We calculated volume per atom and formation energy for 16 crystals that contain strontium with r2SCAN, running the unnamed code. The values follow. Unlike the other columns, mean atomic mass is taken from the formula, not calculated.

```
crystal                    volume per atom (Å³)  formation energy (eV/atom)  mean atomic mass (u)
Sr2ZrHfO6 (P4/mcc)                       13.797                       -3.62                  54.1
Sr2ZrTiO6 (P4/mmm)                       13.082                       -3.49                  41.0
Sr2NbAlO6 (Fm-3m)                        11.806                       -3.30                  39.1
SrHfAl2O6 (I-42m)                        10.105                       -3.29                  41.6
SrTaO3 (cubic perovskite)                13.102                       -3.12                  63.3
SrCoF6 (R-3m)                            12.599                       -2.77                  32.6
SrHgF3 (R3c)                             18.797                       -2.76                  69.0
SrZrSnPbO6 (F-43m)                       13.874                       -2.58                  60.1
Sr2CdWO6 (Pmmn)                          13.972                       -2.57                  56.7
BaSrIrO4 (I4mm)                          14.564                       -2.14                  68.7
SrSn2PbO6 (Pmn2_1)                       13.379                       -2.03                  62.8
SrLaAgTeO6 (F-43m)                       14.228                       -1.98                  55.8
SrPt2 (cubic Laves)                      19.925                       -0.95                 159.3
Sr2CaMgCu4P4 (C2/m)                      18.698                       -0.84                  51.5
SrZnSi (P6_3/mmc)                        23.829                       -0.52                  60.4
SrN6 (Fddd)                              14.905                       -0.23                  24.5
```

Crystals with a larger volume per atom mostly have a higher formation energy as well. The tendency fails for Sr2ZrHfO6 and SrCoF6: volume per atom 13.797 Å³ against 12.599 Å³, formation energy -3.62 eV/atom against -2.77 eV/atom. The crystal with the larger volume per atom, Sr2ZrHfO6, has the lower formation energy. SrZnSi has the largest volume per atom in the table, 23.829 Å³. The smallest belongs to SrHfAl2O6, with 10.105 Å³. For the 10 crystals that contain oxygen, the volume per atom averages 13.191 Å³. The remaining crystals average 18.125 Å³.